# Crystals of space group F-43m that contain gallium: minimum optical phonon frequency and volume per atom

For 12 crystals of space group F-43m that contain gallium, the minimum optical phonon frequency and volume per atom given here were calculated with PET-MAD-S 1.6, using UPET.

| crystal | min. optical phonon at Γ (cm⁻¹) | volume per atom (Å³) |
|---|---|---|
| Li2GaPd | 151 | 13.80 |
| Li2GaAu | 127 | 14.75 |
| TiGaAgPd | 132 | 15.58 |
| GaAgAu2 | 78 | 17.29 |
| CaLiGa2 | 121 | 18.89 |
| GaW4Se8 | 80 | 20.59 |
| KZn2Ga | 55 | 21.53 |
| KAl2Ga | 103 | 21.80 |
| GaW4Te8 | 67 | 25.14 |
| KMg2Ga | 79 | 25.99 |
| KGaHg2 | 50 | 26.10 |
| KGaIn2 | 73 | 26.84 |

- At 26.84 Å³, the volume per atom of KGaIn2 is the largest listed here. The smallest value, 13.80 Å³, is that of Li2GaPd.
- In general, the volume per atom tends to be smaller where the minimum optical phonon frequency is higher, though not in every case.
- For KAl2Ga (minimum optical phonon frequency 103 cm⁻¹, volume per atom 21.80 Å³) and GaAgAu2 (minimum optical phonon frequency 78 cm⁻¹, volume per atom 17.29 Å³), the tendency fails: the higher minimum optical phonon frequency belongs to KAl2Ga, yet its volume per atom is larger.
- For the 3 crystals in the table that contain lithium, the mean volume per atom comes to 15.81 Å³. The remaining crystals have a mean of 22.32 Å³.